## Calculated density and mean nearest-neighbour distance of crystals that contain carbon

Calculations with PBEsol, run in GPAW, provide the density and mean nearest-neighbour distance of the 20 crystals that contain carbon below.

| crystal | structure | density (g/cm³) | mean nearest-neighbour distance (Å) |
|---|---|---|---|
| Ca2LaPC | P4mm | 3.54 | 2.47 |
| Sc6GaBiC2 | P4/mmm | 5.33 | 2.41 |
| Hf5Ge3PbC3 | P3m1 | 9.49 | 2.34 |
| Ti8Ge7C | F-43m | 4.39 | 2.34 |
| TiNb3Al2C2 | P3m1 | 5.95 | 2.32 |
| Nb4BP2C | P-3m1 | 6.99 | 2.31 |
| TiTaAlC | P6_3mc | 8.03 | 2.30 |
| Ta8NiC4S8 | R-3m | 9.75 | 2.28 |
| TiTa7Al2C6 | P3m1 | 11.91 | 2.26 |
| Hf3Nb3C4 | P3m1 | 10.26 | 2.19 |
| TiTa3C2 | C2/m | 12.68 | 2.16 |
| TaVWC3 | P3m1 | 12.44 | 2.14 |
| Si4GeC | P3m1 | 3.20 | 2.13 |
| Ta2CrC2 | R-3m | 12.53 | 2.11 |
| Ti4CN2 | I-4m2 | 5.08 | 2.06 |
| Ge2SnC3 | P3m1 | 6.25 | 2.00 |
| Si5C3 | P-43m | 2.92 | 1.99 |
| VWC2 | P3m1 | 9.07 | 1.95 |
| TaNbSi3C5 | P3m1 | 5.90 | 1.95 |
| Si5GeC4 | Cm | 3.63 | 1.94 |

In these crystals, the mean nearest-neighbour distance does not follow the density in any clear way.